Table of density and formation energy for crystals of space group I4mm

The density and formation energy of 8 crystals of space group I4mm are collected here. Each value is the result of a calculation with PET-OMat-S in UPET.

```
crystal     density (g/cm³)  formation energy (eV/atom)
InAgSi                 7.00                       0.286
InNiAg                 9.39                       0.041
Co3Ni2Cu2              9.02                       0.032
NiCu2AuSn2            10.16                      -0.085
BaInNi2Ge              6.69                      -0.311
LaNi2SnPb              8.85                      -0.355
LaInRh2Bi              9.41                      -0.440
LaAl3Cu                4.76                      -0.488
```

No clear trend links the formation energies to the densities in these data. InNiAg and LaInRh2Bi have nearly the same density, 9.39 g/cm³ and 9.41 g/cm³, but clearly different formation energies: 0.041 eV/atom and -0.440 eV/atom.